Calculations with PW91, carried out in SIESTA, provide the minimum direct gaps of the 14 crystals of three elements listed below. All crystal structures had been relaxed with PBE before the present calculations were made. The mean atomic mass is not a calculated result. It follows directly from the chemical formula.

| crystal | structure | minimum direct gap (eV) | mean atomic mass (u) |
|---|---|---|---|
| CaZn2As2 | P-3m1 | 0.5 | 64.1 |
| Lu2Si2O7 | C2/m | 4.8 | 47.1 |
| Ge2N2O | Cmc2_1 | 2.6 | 37.9 |
| Sc3AlN4 | R-3m | 1.5 | 27.2 |
| SrGeO3 | R32 | 1.5 | 41.6 |
| MgZn2O3 | Imm2 | 1.6 | 33.8 |
| AlAsO3 | R3m | 4.5 | 30.0 |
| GaInN2 | R3m | 0.2 | 53.1 |
| CaHCl | P6_3/mmc | 3.8 | 25.5 |
| Ga6P5N | C222 | 0.8 | 48.9 |
| Zn2SnO3 | Imm2 | 0.4 | 49.6 |
| Ti2N2O | Cmc2_1 | 2.1 | 27.9 |
| GaAlAs2 | P3m1 | 0.7 | 61.6 |
| ScAlO3 | R-3c | 3.9 | 24.0 |

Of the crystals in the table, Lu2Si2O7 has the largest minimum direct gap, at 4.8 eV, and GaInN2 has the smallest, at 0.2 eV. The minimum direct gap tends to decrease as the mean atomic mass increases. Crystals whose mean atomic mass is higher mostly show a smaller minimum direct gap. The tendency is not followed by Lu2Si2O7 and Sc3AlN4. Here Lu2Si2O7 has the higher mean atomic mass, 47.1 u compared with 27.2 u, while its minimum direct gap of 4.8 eV is larger than the value of 1.5 eV for Sc3AlN4. Averaged over the 3 crystals that contain gallium, the minimum direct gap is 0.6 eV. For the others, the average is 2.5 eV.